This table contains 7 crystals of space group I-4. Their minimum direct gaps were computed in GPAW with GLLB-SC. The structures used here had been relaxed beforehand with PBE. It should be kept in mind that the mean atomic mass is given by the formula alone.

```
crystal,mean atomic mass (u),minimum direct gap (eV)
ZnSO4,26.9,8.347
MgZnCd2Te4,103.1,2.033
ZnGa2Se4,74.4,2.402
InPS4,45.7,4.128
BeSO4,17.5,11.388
MgZnCd2Se4,78.8,2.281
InCuGeS4,54.2,2.465
```

No exception is found: the order by mean atomic mass is the order by minimum direct gap turned around. Of all entries, BeSO4 has the largest minimum direct gap, at 11.388 eV, while MgZnCd2Te4 has the smallest, at 2.033 eV.